**Films that contain phosphorus: surface energy, density of states near the Fermi level and net spin moment per atom**

This table gives 7 films that contain phosphorus and their surface energy, density of states near the Fermi level and net spin moment per atom. All values come from PBEsol calculations run in VASP.

| crystal | crystal structure | film | surface energy (J/m²) | DOS within 0.2 eV of the Fermi level (states/eV per atom) | net moment per atom (μB) |
|---|---|---|---|---|---|
| CsMnP(100) | P4/nmm | 9.5 Å | 0.57 | 0.7 | 0.697 |
| NaMnP(100) | P4/nmm | 7.4 Å | 1.16 | 0.6 | 0.662 |
| CaMn2P2(11-20) | P-3m1 | 7.5 Å | 1.39 | 0.6 | 0.828 |
| LaCo2P2(101) | I4/mmm | 10.6 Å | 1.52 | 0.8 | 0.000 |
| FeCoP(001) | Pnma | 12.9 Å | 2.41 | 0.7 | 0.660 |
| MnCo2WP2(100) | Pmn2_1 | 5.3 Å | 2.62 | 1.0 | 0.499 |
| NbMnP(010) | Pnma | 3.6 Å | 2.77 | 0.9 | 0.477 |

The net spin moment per atom of CaMn2P2(11-20) is 0.828 μB. This is the largest value in the table. The net spin moment per atom of LaCo2P2(101) is the smallest, at 0.000 μB. Most crystals with a higher density of states near the Fermi level show a smaller net spin moment per atom. MnCo2WP2(100) goes against this tendency when set beside LaCo2P2(101). Its density of states near the Fermi level is higher (1.0 states/eV per atom against 0.8 states/eV per atom). Its net spin moment per atom is larger (0.499 μB against 0.000 μB). The 3 crystals that contain cobalt have a mean net spin moment per atom of 0.386 μB. The others have a mean of 0.666 μB.